Below are the mean nearest-neighbour distance, minimum direct gap and layer spacing of 8 sheets that contain tellurium. Each value comes from a PBE+D3(BJ) calculation carried out in VASP 6.6.1.

| crystal | form | mean nearest-neighbour distance (Å) | minimum direct gap (eV) | layer spacing (Å) |
|---|---|---|---|---|
| BiSb3Te5Se | 2 layers | 3.0041 | 0.393 | 9.996 |
| Bi4Te3S3 | 2 layers | 2.8571 | 0.406 | 10.164 |
| Sb2TeSe2 | turned 180°, Se over Se | 2.9061 | 0.417 | 9.792 |
| BiSbTe3 | turned 180°, Te over Bi | 3.0543 | 0.567 | 10.292 |
| InBiTe2Se | parallel, Te over Se | 2.9606 | 0.579 | 9.764 |
| BiSbTe2S | turned 180°, Te over Sb | 2.9617 | 0.639 | 9.890 |
| GaInTe2 | turned 180°, Te over In | 2.6973 | 0.943 | 8.609 |
| In8Te2Se5S | 2 layers | 2.6648 | 1.055 | 8.435 |

Of the crystals in the table, BiSbTe3 has the largest mean nearest-neighbour distance, at 3.0543 Å, while In8Te2Se5S has the smallest, at 2.6648 Å. The mean nearest-neighbour distance and the layer spacing largely go together: a larger mean nearest-neighbour distance usually comes with a larger layer spacing. InBiTe2Se and Bi4Te3S3 provide a counterexample. The mean nearest-neighbour distance of InBiTe2Se is larger (2.9606 Å against 2.8571 Å), but the layer spacing of InBiTe2Se is smaller (9.764 Å against 10.164 Å).